Here are 6 crystals that contain arsenic with their density, shear modulus, Poisson's ratio and bulk modulus, calculated with PET-MAD-S 1.6 using UPET.

\begin{tabular}{lrrrrr}
\hline
crystal & structure & density (g/cm³) & shear modulus (GPa) & Poisson's ratio & bulk modulus (GPa) \\
\hline
Al3Ga3AsP5 & P3m1 & 3.46 & 47.34 & 0.248 & 78.1 \\
AlGa3InAs5 & Imm2 & 5.04 & 36.86 & 0.255 & 62.9 \\
Ga2In3As2P3 & Cm & 4.95 & 35.31 & 0.270 & 64.4 \\
ZnBePb2As4 & Ama2 & 6.54 & 32.47 & 0.258 & 56.4 \\
Ga3In2SbAs4 & R3m & 5.44 & 30.22 & 0.269 & 55.3 \\
Al2GaIn3Sb3As3 & Cm & 5.11 & 25.51 & 0.287 & 51.4 \\
\hline
\end{tabular}

Broadly speaking, a crystal with a higher density has a lower bulk modulus, but the pattern is not strict. Compare ZnBePb2As4 with Al2GaIn3Sb3As3. The density of ZnBePb2As4 is higher (6.54 g/cm³ against 5.11 g/cm³), and still its bulk modulus of 56.4 GPa is higher than that of Al2GaIn3Sb3As3, which is 51.4 GPa. The 3 crystals that contain aluminium have a mean density of 4.54 g/cm³, and the others one of 5.64 g/cm³. Of all the crystals here, ZnBePb2As4 has the highest density (6.54 g/cm³) and Al3Ga3AsP5 the lowest (3.46 g/cm³). These results don't settle which of the crystals can be made. A few of them exist only on paper.